Calculations with PBE, carried out in Quantum ESPRESSO 7.5, give the lattice parameter a, density, formation energy and density of states near the Fermi level of the 7 crystals of space group Pm-3 listed below.

```
crystal  a (Å)  density (g/cm³)  formation energy (eV/atom)  DOS within 0.2 eV of the Fermi level (states/eV per atom)
AlGaMo6   4.96              9.1                     -0.2005                                                      0.468
AlMo6Si   4.93              8.7                     -0.2851                                                      0.512
GaMo6Sb   5.04             10.0                     -0.0254                                                      0.514
AlMo6Ge   4.96              9.2                     -0.2060                                                      0.533
Nb6SiAs   5.13              8.1                     -0.3731                                                      0.976
V6SiAs    4.72              6.5                     -0.4643                                                      1.056
V6NiCu    4.69              6.9                     -0.0620                                                      1.470
```

V6NiCu has the highest density of states near the Fermi level in the table, 1.470 states/eV per atom, and AlGaMo6 the lowest density of states near the Fermi level, 0.468 states/eV per atom. In most cases, a crystal with a higher density has a lower density of states near the Fermi level. Compared with AlGaMo6, GaMo6Sb has the higher density (10.0 g/cm³ against 9.1 g/cm³). Even so, its density of states near the Fermi level is higher: 0.514 states/eV per atom against 0.468 states/eV per atom.